Bulk modulus, Young's modulus and minimum optical phonon frequency of crystals of four elements

Below are the bulk modulus, Young's modulus and minimum optical phonon frequency of 8 crystals of four elements. Each value was computed with SevenNet-l3i5 in SevenNet 0.13.0.

```
crystal      structure  bulk modulus (GPa)  Young's modulus (GPa)  min. optical phonon at Γ (cm⁻¹)
LiGa2CuSe4         I-4               44.05                     50                             62.4
Sr2NiCuSb2       P-6m2               53.14                     60                             45.4
LiAlNi4Se8       F-43m               71.07                     55                             55.9
Al2Ga3As2P3       Imm2               72.15                     93                             63.3
Zr2Hf2Si3Ge         Pm              126.70                    153                             86.8
AlGa4InN6           Cm              165.75                    220                            129.7
ZrGe2SnO6       P4/mmm              166.24                    149                           -294.4
TaNbW2Mo2         Amm2              254.51                    160                             92.1
```

The minimum optical phonon frequency ranges from -294.4 cm⁻¹ for ZrGe2SnO6 to 129.7 cm⁻¹ for AlGa4InN6. Crystals with a higher minimum optical phonon frequency tend to have a higher Young's modulus. The tendency does not hold for LiGa2CuSe4 and ZrGe2SnO6. The minimum optical phonon frequency of LiGa2CuSe4, 62.4 cm⁻¹, is higher than that of ZrGe2SnO6, -294.4 cm⁻¹, but its Young's modulus, 50 GPa, is lower than the 149 GPa of ZrGe2SnO6. By convention, the table reports imaginary phonon frequencies as negative numbers. Any such value means that this form of the structure is not stable.